Crystals that contain titanium: densities

For 16 crystals that contain titanium, we calculated the densities with PBE, using VASP. The results are collected in the table that follows. Only the mean atomic mass does not come from the calculations, since it is determined by the formula.

| crystal | density (g/cm³) | mean atomic mass (u) |
|---|---|---|
| TiSiN2O (P2_1) | 2.77 | 24.0 |
| Ti2N2O (I4/mmm) | 3.24 | 27.9 |
| SrCaTi2O6 (P4mm) | 4.35 | 31.9 |
| TiGe2N4 (R3m) | 5.56 | 35.6 |
| CaTiSeO2 (Amm2) | 3.97 | 39.8 |
| BaSrTiVO6 (Pmmm) | 5.66 | 42.0 |
| Ti8SeC2S (C222) | 4.45 | 43.2 |
| Zr3TiN4 (I4/mmm) | 6.76 | 47.2 |
| Ba3Ti2SnO9 (Cm) | 6.29 | 51.4 |
| TiTaC2 (R-3m) | 9.78 | 63.2 |
| TiPbS3 (Amm2) | 4.93 | 70.2 |
| Ti2PdPtSiGe (Pmm2) | 7.93 | 83.0 |
| Hf2TiTaSi4 (Pmm2) | 8.79 | 87.3 |
| TiFeNiPt (Pmmm) | 11.23 | 89.4 |
| YHfTi2 (Pmm2) | 6.83 | 90.8 |
| Hf3TiN2 (Cc) | 11.48 | 101.9 |

- Crystals with a higher density tend to have a higher mean atomic mass as well.
- Compare Zr3TiN4 and TiPbS3: the density is higher for Zr3TiN4 (6.76 g/cm³, against 4.93 g/cm³), while the mean atomic mass is lower (47.2 u, against 70.2 u).
- The atoms of TiPbS3 are heavier than those of Zr3TiN4, yet TiPbS3 is still the less dense crystal. This is because its atoms are more spread out, with a volume per atom of 23.7 Å³ against 11.6 Å³.
- Likewise, when TiTaC2 is compared with YHfTi2, the density is higher for TiTaC2 (9.78 g/cm³, against 6.83 g/cm³ for YHfTi2), but the mean atomic mass of TiTaC2 is lower than that of YHfTi2, with 63.2 u against 90.8 u.
- Why is YHfTi2 less dense than TiTaC2 despite its heavier atoms? The difference in volume per atom, 22.1 Å³ against 10.7 Å³, accounts for it fully.
- Of the crystals in the table, 6 contain oxygen. Their mean density is 4.38 g/cm³, against 7.77 g/cm³ for the others.
- The highest density belongs to Hf3TiN2 (11.48 g/cm³), while TiSiN2O has the lowest (2.77 g/cm³).

These results say nothing about whether each crystal can be made in practice, and some of the crystals exist only as calculated structures.